### Ionisation energy, band gap and electron affinity computed for a set of films that contain silicon

This table records the ionisation energy, band gap and electron affinity obtained for 10 films that contain silicon. All values were calculated with LDA in VASP. Structural relaxation had been done earlier with r2SCAN, and those structures were used as input.

```
crystal         crystal structure              film  ionisation energy (eV)  band gap (eV)  electron affinity (eV)
Si3Sn(100)                   P2/m  22.8 Å, H-capped                    4.42           0.22                   4.199
SiGe(001)                    C2/c   9.6 Å, H-capped                    4.48           0.46                   4.029
SrGaSiH(11-20)               P3m1             4.2 Å                    4.05           0.63                   3.418
SiGe2(101)               I4_1/amd  11.6 Å, H-capped                    4.51           0.89                   3.615
SiGe3(11-20)                  R3m   7.9 Å, H-capped                    4.60           1.10                   3.499
GeSiC2(100)                 P-4m2   4.7 Å, H-capped                    5.05           2.63                   2.429
SiC(11-20)               wurtzite   7.7 Å, H-capped                    5.28           2.90                   2.383
Al2SiGeO7(010)                 Cm            11.8 Å                    7.35           2.90                   4.451
Y2Si2O7(010)               P2_1/c            16.2 Å                    6.74           4.06                   2.689
SiO2(100)                  rutile            10.5 Å                    8.88           4.70                   4.177
```

At 8.88 eV, SiO2(100) showed the highest ionisation energy of the table. SrGaSiH(11-20) showed the lowest ionisation energy, at 4.05 eV. Crystals with a higher ionisation energy mostly had a larger band gap as well. Against this tendency, the band gap of Si3Sn(100) (0.22 eV) was smaller than that of SrGaSiH(11-20) (0.63 eV), even though its ionisation energy was higher (4.42 eV against 4.05 eV).